For 10 crystals that contain rhodium, density, elastic constant C12 and formation energy were calculated with PBEsol using VASP. The results are given below.

| crystal | density (g/cm³) | C12 (GPa) | formation energy (eV/atom) |
|---|---|---|---|
| CuRh (WC type) | 10.873 | 176.0 | 0.112 |
| TaRhWMo (F-43m) | 15.055 | 242.2 | -0.036 |
| Rh7W (Fm-3m) | 13.691 | 219.4 | -0.120 |
| Al5RhMo2 (P4/mmm) | 6.055 | 156.5 | -0.234 |
| TaCo2Rh (P4/mmm) | 13.343 | 219.9 | -0.368 |
| RhSe2 (Pa-3) | 8.058 | 83.3 | -0.461 |
| Al3Cu2Rh (P4/mmm) | 6.606 | 159.5 | -0.501 |
| GaRh (CsCl type) | 10.662 | 182.5 | -0.704 |
| CeRh3B (Pm-3m) | 10.467 | 139.2 | -0.735 |
| Rh2P (antifluorite) | 9.541 | 120.7 | -0.810 |

The data show a tendency for a higher elastic constant C12 to go with a higher density. Compare Al5RhMo2 (elastic constant C12 156.5 GPa, density 6.055 g/cm³) with RhSe2 (elastic constant C12 83.3 GPa, density 8.058 g/cm³). Here the crystal with the higher elastic constant C12 has the lower density. Elastic constant C12 ranges from 83.3 GPa for RhSe2 to 242.2 GPa for TaRhWMo.